Worked example: change in volume per atom and distance to the site's neighbours of point defects in crystals that contain indium

In the table that follows, each of 16 point defects in crystals that contain indium is listed with its change in volume per atom and distance to the site's neighbours, as calculated in SIESTA with LDA.

| crystal | crystal structure | defect | change in volume (%) | mean distance to neighbours (Å) |
|---|---|---|---|---|
| InBi | P4/nmm | 12.5% Ge | −0.978 | 3.4128 |
| In4Ag3 | Amm2 | 6.25% Cd | −0.889 | 3.0185 |
| In5BiSb4 | R3m | Pb-doped, cell of 30 atoms | 1.293 | 2.9445 |
| InSe | P6_3/mmc | 6.25% Pb | 1.653 | 2.8379 |
| GaIn3P4 | P-43m | 6.25% Te | 2.953 | 2.7971 |
| Sc5InN6 | P-3m1 | 16.7% Si | 10.508 | 2.7887 |
| InAs | zinc blende | Sb-doped, cell of 32 atoms | 1.443 | 2.7669 |
| Ga2In4Sb3P3 | Pmm2 | 25% Cd | −1.709 | 2.7552 |
| GaIn2BiP2 | P3m1 | 25% Se, −1% biaxial strain in the (0001) plane | 3.337 | 2.6764 |
| InAlSb2 | P3m1 | 25% Zn | −3.135 | 2.6127 |
| NaInSe2 | R-3m | 14.3% Ti | −1.411 | 2.6126 |
| AlGa2In3As6 | P-4m2 | Ge-doped, cell of 24 atoms | 0.104 | 2.5169 |
| CuInS2 | I-42d | Ag-doped, cell of 32 atoms | 1.683 | 2.4589 |
| YSc2In2N5 | R-3m | 20% C | 2.262 | 2.3924 |
| InN | zinc blende | Cd-doped, cell of 32 atoms | 0.134 | 2.2134 |
| Al2InN3 | Cmc2_1 | 16.7% O | 2.402 | 1.9716 |

The change in volume per atom is largest for Sc5InN6 with 16.7% Si, at 10.508 %, and smallest for InAlSb2 with 25% Zn, at −3.135 %. In this set of crystals, knowing the change in volume per atom tells us little about the distance to the site's neighbours. Among the crystals, 4 contain nitrogen. Their mean change in volume per atom is 3.826 %, against 0.362 % for the others.